## Minimum direct gap, surface energy and electron affinity of films with (100) faces

The minimum direct gap, surface energy and electron affinity of 11 films with (100) faces are collected here. Each value is the result of a calculation with r2SCAN+rVV10 in the unnamed code.

| crystal | crystal structure | film | minimum direct gap (eV) | surface energy (J/m²) | electron affinity (eV) |
|---|---|---|---|---|---|
| Ga3As2P(100) | I-4m2 | 10.0 Å | 1.559 | 0.92 | 4.2 |
| Mg2AlAgS4(100) | I-42m | 5.7 Å | 2.095 | 1.03 | 4.4 |
| GaAg2BS4(100) | I-4 | 11.0 Å | 1.613 | 0.89 | 4.5 |
| InTlS2(100) | I4/mcm | 3.9 Å | 1.821 | 0.36 | 4.1 |
| Na3LiAgBr2Cl3(100) | Imm2 | 7.9 Å | 3.075 | 0.42 | 2.9 |
| Ca4As2O(100) | I4/mmm | 9.0 Å | 0.876 | 1.05 | 2.2 |
| WO3(100) | P4/ncc | 13.1 Å | 1.455 | 1.12 | 7.5 |
| ZrTiO4(100) | Pmma | 7.8 Å | 3.322 | 1.00 | 4.1 |
| Ca2PtO4(100) | Pbam | 11.4 Å | 0.758 | 2.22 | 3.8 |
| BeCdSn2P4(100) | I-4 | 14.2 Å | 0.310 | 1.17 | 4.7 |
| LaZnPO(100) | P4/nmm | 6.0 Å | 1.107 | 1.24 | 3.0 |

Where the minimum direct gap is larger, the surface energy is mostly lower. Compare ZrTiO4(100) with InTlS2(100). With 3.322 eV against 1.821 eV, ZrTiO4(100) has the larger minimum direct gap. Its surface energy, however, is higher, at 1.00 J/m² against 0.36 J/m².

The minimum direct gap is largest for ZrTiO4(100), at 3.322 eV, and smallest for BeCdSn2P4(100), at 0.310 eV. Taken as a group, the 3 crystals that contain phosphorus have a mean minimum direct gap of 0.992 eV. The remaining crystals have a mean of 1.877 eV.